Using Quantum ESPRESSO with rev-vdW-DF2, we calculated the volume per atom, density and formation energy of 17 crystals of three elements. The table summarises these values. We should keep in mind that the mean atomic mass comes from the formula alone, not from the calculations.

```
crystal   structure  volume per atom (Å³)  density (g/cm³)  mean atomic mass (u)  formation energy (eV/atom)
ScBN2           R3m                  10.0            3.491                    21                       -0.83
InBN2         P-3m1                  13.6            4.698                    38                        0.24
B3SbN2          R32                  14.7            3.436                    30                       -0.37
Ti4GeC2         R3m                  14.8            4.631                    41                       -0.34
Mo4SeS        P-3m1                  16.2            8.471                    82                        0.07
W2SeS3        P-3m1                  18.7            8.050                    90                       -0.87
Cu2PBr        P-6m2                  20.5            4.821                    59                        0.11
ZrTiS4        P-3m1                  20.7            3.575                    45                       -1.57
Pd2Se3S        P2_1                  20.9            6.394                    80                       -0.28
PbBrF        P4/nmm                  22.3            7.603                   102                       -1.85
ZrTi3Se8      P-3m1                  22.4            5.350                    72                       -1.20
Ge4Se3S          Pm                  22.8            5.085                    70                       -0.27
Al2TeSe       P-6m2                  28.3            3.829                    65                       -0.54
Sb2TeSe2       C2/m                  29.1            6.029                   106                       -0.22
SnPbCl4        P2/m                  30.5            4.247                    78                       -1.20
In2TeSe        P3m1                  32.9            5.508                   109                       -0.38
CdSnI4         C2/m                  38.5            5.316                   123                       -0.83
```

Crystals with a higher mean atomic mass mostly have a larger volume per atom as well, although this is a tendency rather than a strict rule. An exception appears with W2SeS3 and Al2TeSe. The volume per atom of W2SeS3 is smaller (18.7 Å³, against 28.3 Å³ for Al2TeSe), even though W2SeS3 has the higher mean atomic mass (90 u, against 65 u).

We see the same kind of departure when comparing Mo4SeS with Ge4Se3S. Here Mo4SeS has the higher mean atomic mass, 82 u as opposed to 70 u, and yet its volume per atom (16.2 Å³) is smaller than that of Ge4Se3S (22.8 Å³). The 3 crystals that contain boron have a mean volume per atom of 12.8 Å³, while the others have a mean of 24.2 Å³.